**Volume per atom and density for a set of crystals that contain lead**

The volume per atom and density given here for 14 crystals that contain lead are calculated values (PET-OMat-S, UPET 0.3.1). The mean atomic mass is not a calculated result but follows directly from the chemical formula.

| crystal | structure | volume per atom (Å³) | mean atomic mass (u) | density (g/cm³) |
|---|---|---|---|---|
| CdNi2Pb | P-6m2 | 18.1 | 109.2 | 10.02 |
| PbO2 | Pnnm | 14.8 | 79.7 | 8.93 |
| PbZrO3 | R3m | 15.0 | 69.3 | 7.65 |
| HgPb3S4 | Pm-3m | 25.9 | 118.8 | 7.61 |
| Pb2SeS | Pmn2_1 | 28.7 | 131.4 | 7.61 |
| Ge2PbC3 | P3m1 | 14.3 | 64.7 | 7.50 |
| ZnPbSe2 | I4/mcm | 24.2 | 107.6 | 7.37 |
| Ge2Pb3Te5 | R-3m | 31.9 | 140.5 | 7.31 |
| CdSn2Pb3Te6 | Cmmm | 33.6 | 144.8 | 7.16 |
| SnPbSe2 | P4/nmm | 28.9 | 121.0 | 6.94 |
| PbAs2O6 | P-31m | 13.3 | 50.3 | 6.30 |
| SiGe2Pb | P3m1 | 27.3 | 95.1 | 5.79 |
| Zn4PbSe5 | R3m | 26.2 | 86.4 | 5.47 |
| KPbP | Imma | 28.9 | 92.4 | 5.31 |

In general, the mean atomic mass is higher where the volume per atom is larger. KPbP and HgPb3S4 do not follow this trend. KPbP has the larger volume per atom (28.9 Å³ against 25.9 Å³), but its mean atomic mass is lower (92.4 u against 118.8 u). The same deviation occurs for Zn4PbSe5 relative to CdNi2Pb. The larger volume per atom belongs to Zn4PbSe5 (26.2 Å³ vs. 18.1 Å³), but its mean atomic mass is lower (86.4 u vs. 109.2 u). With 33.6 Å³, the volume per atom of CdSn2Pb3Te6 is the largest in the set. With 13.3 Å³, that of PbAs2O6 is the smallest.